**Crystals that contain selenium, calculated maximum zone-centre phonon frequency without LO shift, shear modulus, minimum optical phonon frequency and Poisson's ratio**

Calculations with PBEsol+D3 in SIESTA 5.4.2 gave the maximum zone-centre phonon frequency without LO shift, shear modulus, minimum optical phonon frequency and Poisson's ratio of 8 crystals that contain selenium, which are listed here.

```
crystal       structure  max. phonon at Γ, no LO shift (cm⁻¹)  shear modulus (GPa)  min. optical phonon at Γ (cm⁻¹)  Poisson's ratio
BiSbSe3             R3m                                   200                 30.8                               54           0.2536
GaIn3Se4           P3m1                                   269                 17.6                               23           0.2762
ZnSnSe2             R3m                                   252                 15.9                               36           0.3204
InBiTeSe2           R3m                                   177                 20.0                               55           0.3358
Zn2TeSe          Pmn2_1                                   237                 20.2                               26           0.3438
CdCu2SiSe2S2       Fmm2                                   482                 24.1                               39           0.3678
Mg2HgTe2Se        I-4m2                                   284                 10.5                               18           0.3864
MgGaInSe4           R3m                                   322                 10.6                               19           0.4015
```

The shear modulus is mostly higher where the minimum optical phonon frequency is higher, though not in every case. The tendency does not hold for InBiTeSe2 and CdCu2SiSe2S2. Although InBiTeSe2 has the higher minimum optical phonon frequency, 55 cm⁻¹ compared with 39 cm⁻¹, its shear modulus of 20.0 GPa is lower than the 24.1 GPa of CdCu2SiSe2S2.